The following entries cover 6 crystals of space group P3m1. Their formation energy, basal-plane Drude plasma energy and basal-plane product of resistivity and mean free path are calculated values, obtained with PBE in VASP.

```
crystal   formation energy (eV/atom)  basal-plane Drude plasma energy (eV)  basal-plane product of resistivity and mean free path (×10⁻¹⁶ Ω m²)
ZrWGe                          0.121                                   3.8                                                               15.277
ZrHf2CN2                      −1.540                                   7.0                                                                8.893
ZrHfTiN3                      −1.728                                   6.8                                                                7.968
FeNi2Rh                        0.050                                   5.6                                                                6.134
FeCoPt                        −0.014                                   6.2                                                                6.114
Co2NiIr                        0.059                                   6.2                                                                5.979
```

As a rule, though not without exceptions, the crystals whose basal-plane Drude plasma energy is higher have the lower formation energy. The tendency does not hold for ZrHf2CN2 and ZrHfTiN3. With a basal-plane Drude plasma energy of 7.0 eV, ZrHf2CN2 exceeds ZrHfTiN3 (6.8 eV), while its formation energy of −1.540 eV/atom is higher than the −1.728 eV/atom of ZrHfTiN3. The formation energy is highest for ZrWGe and lowest for ZrHfTiN3, the two values being 0.121 eV/atom and −1.728 eV/atom. Averaged over the 3 crystals that contain zirconium, the formation energy is −1.049 eV/atom. The remaining crystals average 0.032 eV/atom.